Overview of crystals that contain bromine with calculated density and degree of spin polarisation near the Fermi level

The values in this table come from PBEsol calculations in VASP 6.6.1 and cover the density and degree of spin polarisation near the Fermi level of 12 crystals that contain bromine. We take the mean atomic mass from the formula, not from the calculations.

<table>
<tr><th>crystal</th><th>structure</th><th>density (g/cm³)</th><th>mean atomic mass (u)</th><th>degree of spin polarisation (%)</th></tr>
<tr><td>FeBiBr</td><td>Pmn2_1</td><td>8.6</td><td>115</td><td>48</td></tr>
<tr><td>Na2OsBr6</td><td>Fm-3m</td><td>4.7</td><td>80</td><td>84</td></tr>
<tr><td>Cu2Br3</td><td>R-3c</td><td>5.8</td><td>73</td><td>19</td></tr>
<tr><td>CeBrCl2</td><td>Pm</td><td>4.6</td><td>73</td><td>100</td></tr>
<tr><td>Fe2AsBr</td><td>R3m</td><td>6.7</td><td>67</td><td>62</td></tr>
<tr><td>Fe2AsBr</td><td>P-6m2</td><td>6.7</td><td>67</td><td>50</td></tr>
<tr><td>K2CuBr4</td><td>P4/mmm</td><td>3.3</td><td>66</td><td>12</td></tr>
<tr><td>NbRuBr2N2</td><td>P-6m2</td><td>6.2</td><td>64</td><td>35</td></tr>
<tr><td>K2OsBr2Cl4</td><td>Imm2</td><td>3.9</td><td>63</td><td>98</td></tr>
<tr><td>Ni2PBr</td><td>P3m1</td><td>5.5</td><td>57</td><td>36</td></tr>
<tr><td>MgTiPBr</td><td>Pmm2</td><td>3.0</td><td>46</td><td>74</td></tr>
<tr><td>NaTiBrN</td><td>R3m</td><td>4.3</td><td>41</td><td>30</td></tr>
</table>

In this table, the mean atomic mass and the degree of spin polarisation near the Fermi level show no clear relation. Calculations of this kind do not show whether all of these crystals can be made, and some of them exist only on paper.